Calculated mean nearest-neighbour distance and density of crystals of three elements

For 10 crystals of three elements, the mean nearest-neighbour distance and density were calculated with PBEsol, using VASP 6.6.1, and are collected in the table that follows. It should be kept in mind that the mean atomic mass follows from the formula alone and is not a computed result.

```
crystal,structure,mean nearest-neighbour distance (Å),density (g/cm³),mean atomic mass (u)
MgIn2O4,spinel,2.074,5.88,45
MgRe4O8,R-3m,2.077,10.33,69
NbPb2O4,I4/mmm,2.131,9.13,82
Al7GaCu4,R3m,2.478,4.53,43
Nb5Al2C3,R-3m,2.309,6.75,55
KTcS4,I4_1/a,2.315,2.69,44
TaNbW4,Cmme,2.727,17.21,168
Co2IrMo,P4/mmm,2.580,13.74,102
InNO4,P3_121,1.509,5.38,32
FeCS3,R-3c,1.808,4.20,33
```

On the whole, crystals with a higher density also have a higher mean atomic mass. Consider, as a counterexample, InNO4 and KTcS4. The density is 5.38 g/cm³ for InNO4 and 2.69 g/cm³ for KTcS4, whereas the mean atomic mass is 32 u and 44 u, so the mean atomic mass of InNO4 is lower despite its higher density. Density is the mean atomic mass divided by the volume per atom. For KTcS4 the mean atomic mass is larger than for InNO4, but the volume per atom is also larger, 27.32 Å³ against 9.92 Å³, and by enough to make KTcS4 the less dense crystal.